**Mean nearest-neighbour distance and surface energy across films with (110) faces that contain gold**

I ran MACE-MPA-0 calculations in MACE 0.3.16 for 9 films with (110) faces that contain gold, and the table collects their mean nearest-neighbour distance and surface energy.

```
crystal        crystal structure    film  mean nearest-neighbour distance (Å)  surface energy (J/m²)
AuPd(110)              CsCl type  13.7 Å                                 2.80                    1.1
AlGaAu(110)                 P4mm   8.6 Å                                 2.64                    0.6
AuW(110)               CsCl type  18.1 Å                                 2.73                   -0.7
Mg2CdAu(110)             Heusler   7.1 Å                                 2.88                    0.6
Ni2AuIr(110)                Pmmm   8.7 Å                                 2.56                    1.5
Nb8Au(110)                I4/mmm   6.8 Å                                 2.83                    2.3
Li3Au(110)                 Fm-3m  11.0 Å                                 2.67                    0.5
Sc3AuRu2(110)             P4/mmm   9.2 Å                                 2.72                    1.5
RbAu(110)              CsCl type  11.9 Å                                 3.52                    0.2
```

Of all entries, Nb8Au(110) has the highest surface energy, at 2.3 J/m², and AuW(110) has the lowest, at -0.7 J/m². In this set, surface energy and mean nearest-neighbour distance do not seem to be related in any clear way.